The table lists maximum zone-centre phonon frequency without LO shift and Young's modulus for 9 crystals of space group P4/mmm, calculated with SevenNet-0 in SevenNet.

```
crystal    max. phonon at Γ, no LO shift (cm⁻¹)  Young's modulus (GPa)
YScN2                                       498                 254.52
KYHf2O6                                     794                 212.67
CaFeCO2                                     990                 183.43
KLaRu2O6                                    535                 145.66
TiCrPb2O6                                   449                 139.62
BaLaNi2O6                                   418                 135.72
TiPbSeO2                                    334                 134.87
CdPbSe2                                     103                  61.93
Cs6IBrO2                                    224                  19.35
```

Crystals with a higher Young's modulus tend to have a higher maximum zone-centre phonon frequency without LO shift as well. The tendency does not hold for YScN2 compared with CaFeCO2. With Young's modulus values of 254.52 GPa and 183.43 GPa, their maximum zone-centre phonon frequencies without LO shift are 498 cm⁻¹ and 990 cm⁻¹, so the maximum zone-centre phonon frequency without LO shift of YScN2 is lower. The mean maximum zone-centre phonon frequency without LO shift is 295 cm⁻¹ among the 3 crystals that contain lead and 576 cm⁻¹ among the rest. CaFeCO2 has the highest maximum zone-centre phonon frequency without LO shift, at 990 cm⁻¹. CdPbSe2 has the lowest, at 103 cm⁻¹.